# Formation energy, mean nearest-neighbour distance and density for a set of crystals that contain antimony

The following table collects the calculated formation energy, mean nearest-neighbour distance and density of 10 crystals that contain antimony. The calculations were carried out in VASP at the PBEsol level. Mean atomic masses are included for reference. They are fixed by the formula and are not calculated quantities.

| crystal | structure | mean atomic mass (u) | formation energy (eV/atom) | mean nearest-neighbour distance (Å) | density (g/cm³) |
|---|---|---|---|---|---|
| BaCa2PbBiSbS | I4mm | 112.50 | -1.0248 | 2.898 | 5.7 |
| AlGaIn2Sb4 | P3m1 | 101.67 | -0.0643 | 2.706 | 5.3 |
| MgSiSbN | P3m1 | 47.04 | -0.3681 | 2.042 | 4.0 |
| ScGaIn2Sb4 | P3m1 | 103.92 | -0.1261 | 2.763 | 5.2 |
| Al5In3Sb3As2P3 | Pm | 67.96 | -0.2231 | 2.483 | 4.3 |
| BaPd2SbP | P4mm | 100.58 | -0.7500 | 2.676 | 7.4 |
| Ga3BSb4 | R3m | 88.38 | 0.1210 | 2.502 | 5.7 |
| Al5In3Sb2As2P4 | Cm | 62.29 | -0.2658 | 2.457 | 4.2 |
| Ga4SbAs2P3 | R3m | 64.34 | -0.1519 | 2.408 | 4.6 |
| YMg2SbC | P4/mmm | 54.26 | -0.4373 | 2.443 | 4.7 |

The largest mean nearest-neighbour distance in the table belongs to BaCa2PbBiSbS, with 2.898 Å, and the smallest to MgSiSbN, with 2.042 Å. Crystals with a higher mean atomic mass tend to have a larger mean nearest-neighbour distance as well. A counterexample is provided by Ga4SbAs2P3 and Al5In3Sb2As2P4. The mean atomic mass is 64.34 u for Ga4SbAs2P3 and 62.29 u for Al5In3Sb2As2P4, so that of Ga4SbAs2P3 is higher. The mean nearest-neighbour distance is 2.408 Å for Ga4SbAs2P3 and 2.457 Å for Al5In3Sb2As2P4, so that of Ga4SbAs2P3 is smaller.